Maximum atomic spin moment and maximum gap near the Fermi level for a set of point defects in crystals that contain silicon

The maximum atomic spin moment and maximum gap near the Fermi level of 8 point defects in crystals that contain silicon are listed below. They were computed with GPAW 26.7.0, using PBE. The structures used here come from an earlier relaxation with PBEsol.

```json
[
  {"crystal": "Mg2SiSnN4", "crystal structure": "I-4", "defect": "Mg-on-Si antisite, cell of 40 atoms", "max. spin moment of an atom (μB)": 0.113, "max. gap near the Fermi level (eV)": 2.00},
  {"crystal": "Ti3SiO8", "crystal structure": "P-4m2", "defect": "N-doped, cell of 24 atoms", "max. spin moment of an atom (μB)": 0.273, "max. gap near the Fermi level (eV)": 2.02},
  {"crystal": "ZnSiAs2", "crystal structure": "I-42d", "defect": "As vacancy, cell of 31 atoms", "max. spin moment of an atom (μB)": 0.095, "max. gap near the Fermi level (eV)": 0.39},
  {"crystal": "Si3N4", "crystal structure": "P31c", "defect": "C-doped, cell of 28 atoms", "max. spin moment of an atom (μB)": 0.231, "max. gap near the Fermi level (eV)": 3.23},
  {"crystal": "SnSiO4", "crystal structure": "P-42_1m", "defect": "Nb-doped, cell of 24 atoms", "max. spin moment of an atom (μB)": 0.723, "max. gap near the Fermi level (eV)": 1.79},
  {"crystal": "ZrSiO4", "crystal structure": "F-43m", "defect": "Ga-doped, cell of 24 atoms", "max. spin moment of an atom (μB)": 0.064, "max. gap near the Fermi level (eV)": 4.77},
  {"crystal": "TiSi2O6", "crystal structure": "C222", "defect": "16.7% N", "max. spin moment of an atom (μB)": 0.279, "max. gap near the Fermi level (eV)": 2.54},
  {"crystal": "Si3GeO8", "crystal structure": "C2", "defect": "Si vacancy (site 1 of 2), cell of 23 atoms", "max. spin moment of an atom (μB)": 0.560, "max. gap near the Fermi level (eV)": 2.74}
]
```

The data give no clear trend between the maximum gap near the Fermi level and the maximum atomic spin moment. At the top of the range in maximum atomic spin moment stands Nb-doped SnSiO4, with 0.723 μB. At the bottom stands Ga-doped ZrSiO4, with 0.064 μB. Among the crystals, 5 contain oxygen. Their mean maximum atomic spin moment is 0.380 μB, against 0.146 μB for the rest.